Summary of computed density, density of states near the Fermi level, mean nearest-neighbour distance and formation energy for crystals that contain silicon

Listed below are the density, density of states near the Fermi level, mean nearest-neighbour distance and formation energy of 9 crystals that contain silicon, each computed at the r2SCAN level with VASP.

```
crystal     structure  density (g/cm³)  DOS within 0.2 eV of the Fermi level (states/eV per atom)  mean nearest-neighbour distance (Å)  formation energy (eV/atom)
Pt2Si          I4/mmm             15.0                                                       0.24                                 2.47                      -0.770
ZrHfTaSi           Pm             10.4                                                       0.84                                 2.69                      -0.255
V2Co3PtSi2         Pm              9.0                                                       0.60                                 2.34                      -0.241
Mn5FeSi2         Amm2              6.4                                                       0.66                                 2.52                      -0.173
SiGe4Sn3           R3              5.7                                                       0.29                                 2.53                       0.224
CoSi         P6_3/mmc              5.0                                                       0.81                                 2.22                       0.227
Si3C            P-4m2              2.7                                                       0.07                                 2.06                       0.231
Si2Sn2Pb          R3m              5.5                                                       0.09                                 2.63                       0.256
Si3C2            C2/m              3.0                                                       0.12                                 1.80                       0.316
```

The highest formation energy in the set belonged to Si3C2, at 0.316 eV/atom, while Pt2Si had the lowest formation energy, at -0.770 eV/atom. In most cases, a higher density was accompanied by a lower formation energy. An exception was Si2Sn2Pb, whose density of 5.5 g/cm³ exceeded the 5.0 g/cm³ of CoSi, while its formation energy of 0.256 eV/atom was higher than the 0.227 eV/atom of CoSi.